Calculated band gap and mean nearest-neighbour distance for crystals of space group P-1 that contain carbon

The table lists band gap and mean nearest-neighbour distance for 6 crystals of space group P-1 that contain carbon. All values were calculated with PBEsol in VASP.

| crystal | band gap (eV) | mean nearest-neighbour distance (Å) |
|---|---|---|
| La3CI5 | 0.1 | 2.771 |
| Zr4TaNbW2C8 | 0.0 | 2.228 |
| La2C2BrN4Cl | 3.3 | 1.853 |
| SrC2 | 1.6 | 1.760 |
| CaZrC4 | 0.0 | 1.661 |
| LiHC2O2 | 3.1 | 1.325 |

No clear link between mean nearest-neighbour distance and band gap appears here.